## Density and lattice parameter a across crystals of space group F-43m that contain molybdenum

Calculated density and lattice parameter a for 7 crystals of space group F-43m that contain molybdenum follow. Method: PBE, program: SIESTA. The mass column is derived from the formula alone.

| crystal | density (g/cm³) | mean atomic mass (u) | a (Å) |
|---|---|---|---|
| AlNiWMo | 10.5 | 91.4 | 6.1407 |
| TiNiWMo | 10.8 | 96.6 | 6.1889 |
| NbNiWMo | 11.7 | 107.8 | 6.2627 |
| TaRuWMo | 14.6 | 140.5 | 6.3442 |
| TaWMo2 | 14.1 | 139.2 | 6.4082 |
| ZrHfMo4 | 9.9 | 108.9 | 7.6031 |
| YTaMo4 | 9.8 | 108.9 | 7.6246 |

In most pairs of crystals, the one with the larger lattice parameter a also has the higher mean atomic mass. YTaMo4 and TaRuWMo go against this tendency. YTaMo4 has the larger lattice parameter a (7.6246 Å against 6.3442 Å), yet its mean atomic mass is lower: 108.9 u against 140.5 u.